# Crystals of 5 elements compared by volume per atom, band gap and density

For this exercise we calculated the volume per atom, band gap and density of 11 crystals of 5 elements with PBEsol, using Quantum ESPRESSO 7.5, and collected the results in the table. No calculation is behind the mean atomic mass. The formula of each crystal determines it.

```
crystal,volume per atom (Å³),band gap (eV),density (g/cm³),mean atomic mass (u)
SrHfTiPbO6 (Pmm2),13.1,2.4,7.80,62
ScHfV2Al4Sb4 (C222),18.5,0.0,6.89,77
AlGaIn2Cd2O8 (R3m),12.5,0.8,6.46,49
KCaZrTaO6 (F-43m),13.2,2.7,5.64,45
CsRbPbI5Br (Imm2),41.8,0.0,5.03,127
Li3AlGaInO6 (Cm),9.3,3.4,4.88,27
Zn3SiGe2C3S3 (P31m),14.5,1.4,4.78,42
AlGaIn2As2P2 (Fmm2),24.0,0.7,4.66,67
K2InTlSe2O2 (Pmm2),26.2,0.0,4.65,73
Al5GaAsPN4 (P3),13.7,0.6,3.70,31
SnH5CN2Cl3 (Amm2),15.8,1.5,2.37,23
```

Crystals with a larger band gap mostly have a smaller volume per atom, although this is a tendency rather than a strict rule. A counterexample is found in KCaZrTaO6 and AlGaIn2Cd2O8: 2.7 eV against 0.8 eV in band gap, so KCaZrTaO6 has the larger band gap, but 13.2 Å³ against 12.5 Å³ in volume per atom, so its volume per atom is larger. Compare also SnH5CN2Cl3 with Al5GaAsPN4. With 1.5 eV against 0.6 eV, SnH5CN2Cl3 has the larger band gap, while its volume per atom is larger: 15.8 Å³ for SnH5CN2Cl3 and 13.7 Å³ for Al5GaAsPN4. The 5 crystals that contain oxygen have a mean band gap of 1.9 eV, the others one of 0.7 eV.